The following values of density of states near the Fermi level and work function were computed for 10 films with (10-10) faces. All calculations were performed with PBE in SIESTA 5.4.2. Prior to these calculations, each crystal structure was relaxed with PBEsol.

| crystal | crystal structure | film | DOS within 0.2 eV of the Fermi level (states/eV per atom) | work function (eV) |
|---|---|---|---|---|
| VBe2(10-10) | P6_3/mmc | 7.5 Å | 0.64 | 3.872 |
| W2Mo(10-10) | CdI2 type | 3.9 Å | 1.02 | 3.817 |
| Co2NiSi6(10-10) | P-3m1 | 9.8 Å | 0.38 | 4.798 |
| TaNbC2(10-10) | R-3m | 5.4 Å | 0.37 | 3.809 |
| Hf2CO(10-10) | R-3m | 3.7 Å | 0.63 | 3.058 |
| CrFeTe2(10-10) | P-3m1 | 13.9 Å | 0.75 | 4.359 |
| TiReSi(10-10) | P-62m | 7.8 Å | 0.76 | 4.293 |
| ScHf5(10-10) | P-62m | 9.5 Å | 0.89 | 2.745 |
| Pd(10-10) | P6_3/mmc | 4.7 Å | 1.76 | 5.249 |
| Hf2S(10-10) | P6_3/mmc | 5.8 Å | 1.18 | 3.478 |

- Of the crystals listed, Pd(10-10) has the highest density of states near the Fermi level (1.76 states/eV per atom), while TaNbC2(10-10) has the lowest density of states near the Fermi level (0.37 states/eV per atom).
- No clear relation between the work function and the density of states near the Fermi level can be seen in this table.
- The crystals W2Mo(10-10) and TaNbC2(10-10) have nearly the same work function (3.817 eV and 3.809 eV), yet their values of density of states near the Fermi level differ clearly: 1.02 states/eV per atom against 0.37 states/eV per atom.